# Point defects in crystals that contain nitrogen compared by maximum atomic spin moment and gap between filled and empty levels

Collected here are 11 point defects in crystals that contain nitrogen together with their maximum atomic spin moment and gap between filled and empty levels, as calculated in Quantum ESPRESSO with PBE.

| crystal | crystal structure | defect | max. spin moment of an atom (μB) | gap between filled and empty levels (eV) |
|---|---|---|---|---|
| TaAlN2O | Cc | W-doped, cell of 30 atoms | 0.23 | 0.50 |
| MgSiN2 | Pna2_1 | N vacancy (site 1 of 2), cell of 31 atoms | 0.06 | 0.48 |
| CdSiN2 | R3m | Cd vacancy, cell of 27 atoms | 0.33 | 0.00 |
| Si3N4 | I-43d | 8.33% Al | 0.06 | 0.00 |
| Sn3N4 | Fd-3m | Al-doped, cell of 28 atoms | 0.10 | 0.00 |
| ZrHf2N4 | Pm | N interstitial, cell of 29 atoms | 0.23 | 0.84 |
| LiZnN | half-Heusler | N interstitial, cell of 49 atoms | 0.24 | 0.00 |
| AgNO3 | R3c | N vacancy, cell of 39 atoms | 0.24 | 0.67 |
| Al5BN6 | R3 | B vacancy, cell of 47 atoms | 0.42 | 0.63 |
| Si3Ge3N8 | R-3m | Si vacancy (6-fold site), cell of 27 atoms | 0.37 | 0.00 |
| ScAlN2 | P3m1 | Ca-doped, cell of 36 atoms | 0.30 | 0.04 |

Sorting the crystals by gap between filled and empty levels leaves their maximum atomic spin moment without any recognisable pattern.